### Films with (001) faces: mean nearest-neighbour distance and work function

For 15 films with (001) faces I have put together the mean nearest-neighbour distance and work function below. None of these numbers are measured. They come from PBEsol calculations run in VASP.

| crystal | crystal structure | film | mean nearest-neighbour distance (Å) | work function (eV) |
|---|---|---|---|---|
| NbInC2(001) | – | 9 Å, In at the surface | 2.23 | 3.6 |
| CoIrSi2(001) | P2_1 | 13.7 Å | 2.35 | 4.8 |
| ZrTiNi2Si4(001) | – | 10 Å, Zr at the surface | 2.35 | 3.1 |
| Co3Pd2(001) | C2/m | 4.1 Å | 2.40 | 4.5 |
| EuTe(001) | rock salt | 6.4 Å | 3.17 | 3.1 |
| NiP2(001) | C2/c | 12.1 Å | 2.17 | 5.1 |
| Al(001) | fcc | 16.1 Å | 2.82 | 4.2 |
| Mg2Zn(001) | C2/m | 14.2 Å | 2.75 | 3.5 |
| TaC(001) | – | 9 Å, Ta at the surface | 2.13 | 3.6 |
| CoNiSi2(001) | P2_1 | 4.4 Å | 2.27 | 4.8 |
| NiAuSn(001) | I4/mmm | 12.5 Å | 2.65 | 4.5 |
| In(001) | bcc | 7.4 Å | 3.19 | 4.2 |
| Fe(001) | bcc | 12.6 Å | 2.40 | 4.0 |
| HfTiSi(001) | Cmcm | 8.6 Å | 2.64 | 3.9 |
| Al2Cd(001) | – | 8 Å, Al at the surface | 2.98 | 4.3 |

With a mean nearest-neighbour distance of 2.17 Å, NiP2(001) is very close to TaC(001) at 2.13 Å. Even so, the work function of NiP2(001) is 5.1 eV, clearly apart from the 3.6 eV of TaC(001). Knowing the mean nearest-neighbour distance of a crystal here tells you little about its work function.